## Computed longitudinal speed of sound, Debye temperature and Young's modulus for crystals that contain molybdenum

The table below lists the longitudinal speed of sound, Debye temperature and Young's modulus of 17 crystals that contain molybdenum. All values were calculated with PET-OMAD-S in UPET.

```
crystal             longitudinal speed of sound (km/s)  elastic Debye temperature (K)  Young's modulus (GPa)
Ta2MoN3 (P-6m2)                                   6.54                         562.31                    462
TiMoCN (R3m)                                      8.34                         732.79                    408
ZrNb2MoN4 (P-6m2)                                 7.59                         635.04                    381
MoP (Pnma)                                        6.95                         544.60                    296
Hf2TiMoN4 (R3m)                                   6.00                         482.57                    290
TiRuMo2C2 (Imm2)                                  6.67                         526.89                    287
TaNbMo4P6 (Cm)                                    6.61                         501.07                    279
TaMoSi (Fmmm)                                     5.60                         411.14                    270
TaRuWMo (F-43m)                                   5.16                         346.72                    269
Hf2Ru3MoSi3 (Amm2)                                5.79                         425.69                    268
Ta2WMo2 (C2/m)                                    4.72                         297.31                    206
Nb2WMo2 (R-3m)                                    5.28                         339.40                    204
TiNbMo4 (P2/m)                                    5.77                         372.14                    194
Hf2Mo3N5 (R-3m)                                   5.62                         337.83                    153
CuRuMo2 (P4mm)                                    5.52                         312.24                    148
VMo (CsCl type)                                   5.70                         337.58                    142
BaSrWMoO8 (I-4)                                   4.21                         294.25                     72
```

In most cases, a higher Young's modulus was accompanied by a higher Debye temperature. A comparison of Ta2WMo2 and Hf2Mo3N5 gave a contrary result: Ta2WMo2 had a higher Young's modulus (206 GPa, against 153 GPa for Hf2Mo3N5), but its Debye temperature was lower (297.31 K, against 337.83 K).